Computed outward shift of the neighbours, maximum shift of a host atom and defect formation energy across a set of carbon vacancies

The table below lists the outward shift of the neighbours, maximum shift of a host atom and defect formation energy of 17 carbon vacancies, all calculated with PET-OMat-S in UPET.

```
crystal   crystal structure                                                                                defect  mean outward shift of neighbours (Å)  max. shift of a host atom (Å)  defect formation energy (eV)
Si5PbC6                P3m1                                             C vacancy (site 1 of 6), cell of 35 atoms                                 0.133                            0.1                        -2.677
YNbC2                  R-3m                                                           C vacancy, cell of 27 atoms                                 0.117                            0.2                        -0.133
GeC7                  P-43m                                    C vacancy (next to 3 C and 1 Ge), cell of 63 atoms                                -0.040                            0.7                         0.328
ZrSiC2                  R3m  C vacancy (next to 1 Si), +3.6% biaxial strain in the (0001) plane, cell of 27 atoms                                 0.054                            0.1                         0.716
HfTaNbC3               P3m1                                   C vacancy (next to 3 Hf and 3 Ta), cell of 23 atoms                                 0.059                            0.1                         0.894
HfTaC2                 R-3m                                                           C vacancy, cell of 27 atoms                                 0.081                            0.1                         1.032
TiWSi3C5               P3m1                                   C vacancy (next to 1 Si and 3 Ti), cell of 39 atoms                                -0.079                            0.1                         1.098
Y3C2I                 P-3m1                                                           C vacancy, cell of 23 atoms                                 0.085                            0.1                         1.325
SiC4                    R3m                                             C vacancy (site 7 of 8), cell of 39 atoms                                 0.113                            0.1                         1.473
WSiC2                P6_3mc                                    C vacancy (next to 3 Si and 1 W), cell of 31 atoms                                -0.141                            0.3                         1.550
WMoSi4C6               P3m1                                             C vacancy (site 5 of 6), cell of 47 atoms                                -0.105                            0.3                         1.567
Hf4CN3                Pm-3m                                                           C vacancy, cell of 31 atoms                                 0.067                            0.1                         1.908
WMoC2                  Pmm2                                    C vacancy (next to 4 Mo and 2 W), cell of 31 atoms                                 0.015                            0.0                         2.419
Zr2CS              P6_3/mmc                                                           C vacancy, cell of 31 atoms                                 0.076                            0.1                         2.582
SiC                     R3m                                             C vacancy (site 3 of 5), cell of 39 atoms                                 0.062                            0.1                         3.082
Si3C                   P3m1                                             C vacancy (site 1 of 2), cell of 31 atoms                                 0.266                            0.7                         3.162
SiC7                  P-42m      C vacancy (site 2 of 3), −1% biaxial strain in the (001) plane, cell of 31 atoms                                -0.017                            0.3                         3.246
```

At the upper end of the range of defect formation energy lies the C vacancy in SiC7 with 3.246 eV, and at the lower end the C vacancy in Si5PbC6 with -2.677 eV. No clear relation between the outward shift of the neighbours and the defect formation energy is apparent in this table.

For each defect, the energy refers to a neutral defect and to atoms exchanged with the pure elements.